Computed transverse speed of sound, minimum direct gap and longitudinal speed of sound of crystals with the rock-salt structure

For 10 crystals with the rock-salt structure we compute the transverse speed of sound, minimum direct gap and longitudinal speed of sound with r2SCAN+rVV10 in VASP. The table gives the values.

| crystal | transverse speed of sound (km/s) | minimum direct gap (eV) | longitudinal speed of sound (km/s) |
|---|---|---|---|
| CsH | 1.389 | 2.538 | 2.364 |
| RbH | 1.816 | 3.238 | 3.023 |
| PbTe | 1.847 | 1.026 | 3.183 |
| PbSe | 1.947 | 0.583 | 3.446 |
| CdS | 2.594 | 2.376 | 4.840 |
| ZnO | 3.248 | 2.973 | 6.459 |
| LiCl | 3.490 | 7.354 | 5.798 |
| NaF | 3.826 | 7.409 | 6.452 |
| YN | 4.724 | 0.965 | 7.699 |
| ScN | 6.317 | 1.274 | 10.182 |

In this table the longitudinal speed of sound and the minimum direct gap show no clear relation. The minimum direct gap spans from 0.583 eV for PbSe to 7.409 eV for NaF. The longitudinal speed of sound barely separates ZnO (6.459 km/s) from NaF (6.452 km/s), while the minimum direct gap does: 2.973 eV against 7.409 eV.